Each row of the table is one of 7 crystals of four elements, and the columns give its transverse speed of sound and formation energy. The numbers were calculated in UPET with PET-OMat-S.

```
crystal	structure	transverse speed of sound (km/s)	formation energy (eV/atom)
NaLiSi4N6	Cm	6.3	-1.134
Cd5TeSe3S	Imm2	1.7	-0.584
Zr3Hf3AlSn	R3	2.2	-0.241
MnFeCo3Pt3	P4mm	2.5	-0.149
GaIn5Sb5As	Cm	1.9	-0.116
Si20Ge2SnPb	P1	3.9	0.090
In2B3Sb3As2	Cm	1.9	0.227
```

The highest formation energy here is that of In2B3Sb3As2, 0.227 eV/atom, and the lowest is that of NaLiSi4N6, -1.134 eV/atom. Within this set, there is no clear link between formation energy and transverse speed of sound.

Calculations of this kind do not tell us whether all of these crystals can actually be made. Some of them exist only on paper.